Work function, density of states near the Fermi level, mean nearest-neighbour distance and surface energy of films with (11-20) faces

This table contains calculated values of the work function, density of states near the Fermi level, mean nearest-neighbour distance and surface energy for 13 films with (11-20) faces. The calculations were made with PBE in Quantum ESPRESSO 7.5.

| crystal | crystal structure | film | work function (eV) | DOS within 0.2 eV of the Fermi level (states/eV per atom) | mean nearest-neighbour distance (Å) | surface energy (J/m²) |
|---|---|---|---|---|---|---|
| K2Ba3Sr3(11-20) | R3m | 10.6 Å | 2.4 | 1.403 | 4.2092 | 0.247 |
| PdPtBiSb(11-20) | P3m1 | 4.3 Å | 3.8 | 0.510 | 2.6567 | 0.439 |
| VMnBi2(11-20) | P-3m1 | 8.4 Å | 4.3 | 0.739 | 2.7863 | 0.725 |
| LaY(11-20) | R3m | 7.4 Å | 2.8 | 1.694 | 3.5043 | 0.899 |
| TiAs(11-20) | P6_3/mmc | 3.7 Å | 4.8 | 0.691 | 2.5086 | 0.910 |
| Ti(11-20) | P6/mmm | 9.1 Å | 4.3 | 1.597 | 2.6676 | 2.029 |
| MoN(11-20) | P6_3/mmc | 5.7 Å | 4.2 | 0.599 | 2.0810 | 2.211 |
| VWN2(11-20) | P-6m2 | 8.5 Å | 4.5 | 0.431 | 2.0511 | 2.472 |
| ZrHfTi2N4(11-20) | R-3m | 7.8 Å | 3.1 | 0.545 | 2.0720 | 2.613 |
| Nb3CN2(11-20) | P-6m2 | 7.5 Å | 4.0 | 0.627 | 2.1387 | 2.732 |
| CuRu3(11-20) | P-6m2 | 8.1 Å | 4.3 | 1.190 | 2.5518 | 2.800 |
| NbN(11-20) | WC type | 10.3 Å | 4.1 | 0.477 | 2.1706 | 2.852 |
| HfNbC2(11-20) | P-6m2 | 4.8 Å | 3.7 | 0.664 | 2.1252 | 3.256 |

The density of states near the Fermi level ranges from 0.431 states/eV per atom for VWN2(11-20) to 1.694 states/eV per atom for LaY(11-20). The mean nearest-neighbour distance mostly increases along with the density of states near the Fermi level. This does not hold for HfNbC2(11-20) and PdPtBiSb(11-20). The density of states near the Fermi level of HfNbC2(11-20) is higher, 0.664 states/eV per atom against 0.510 states/eV per atom, while its mean nearest-neighbour distance is smaller, 2.1252 Å against 2.6567 Å.